Calculated Debye temperature, lattice parameter a and elastic constant C12 for crystals of space group Pm-3n

Calculated Debye temperature, lattice parameter a and elastic constant C12 of 6 crystals of space group Pm-3n. Method r2SCAN, program VASP.

```
crystal  elastic Debye temperature (K)  a (Å)  C12 (GPa)
Ta3Sb                              313  5.275        106
Ta3Au                              273  5.214        114
Nb3Si                              408  5.126        124
Nb3Sb                              391  5.278        105
Nb3Pt                              359  5.168        127
PtW3                               316  5.014        171
```

Lattice parameter a shows no clear dependence on Debye temperature among these crystals.